Here I have collected distance to the site's neighbours and change in volume per atom for 12 scandium-doped crystals. All values were calculated with PET-OMAD-S, using UPET.

| crystal | crystal structure | defect | mean distance to neighbours (Å) | change in volume (%) |
|---|---|---|---|---|
| YB2C2 | P4/mbm | Sc-doped, cell of 40 atoms | 2.65 | -1.22 |
| Sr3Ti2NbO9 | P4/mmm | Sc-doped, cell of 30 atoms | 2.71 | -1.17 |
| Au5Sn | R32 | Sc-doped, cell of 24 atoms | 2.88 | -0.79 |
| Al3InN4 | Pm | Sc-doped, cell of 32 atoms | 2.05 | -0.68 |
| CaHgSO | P6_3mc | Sc-doped, +1.6% biaxial strain in the (0001) plane, cell of 32 atoms | 2.04 | -0.37 |
| ZrCo2 | cubic Laves | Sc-doped, cell of 24 atoms | 2.84 | -0.35 |
| ZrHfMo4 | F-43m | Sc-doped, cell of 24 atoms | 3.14 | -0.16 |
| Zr6In2Co | P-62m | Sc-doped, cell of 27 atoms | 3.19 | 0.11 |
| Ta | bcc | Sc-doped, cell of 32 atoms | 2.89 | 0.44 |
| TiTaAl6 | P4/mmm | Sc-doped, +1% biaxial strain in the (001) plane, cell of 32 atoms | 2.88 | 0.61 |
| Nb3Ga2 | P4/mbm | Sc-doped, cell of 30 atoms | 2.71 | 0.74 |
| Al2GaN3 | Pmmm | Sc-doped, cell of 48 atoms | 2.15 | 1.43 |

In this table I see no clear relation between distance to the site's neighbours and change in volume per atom. The largest change in volume per atom in the table belongs to Sc-doped Al2GaN3 (1.43 %), the smallest to Sc-doped YB2C2 (-1.22 %). The distance to the site's neighbours hardly separates Sc-doped Au5Sn (2.88 Å) from Sc-doped Ta (2.89 Å), while the change in volume per atom does: -0.79 % compared with 0.44 %.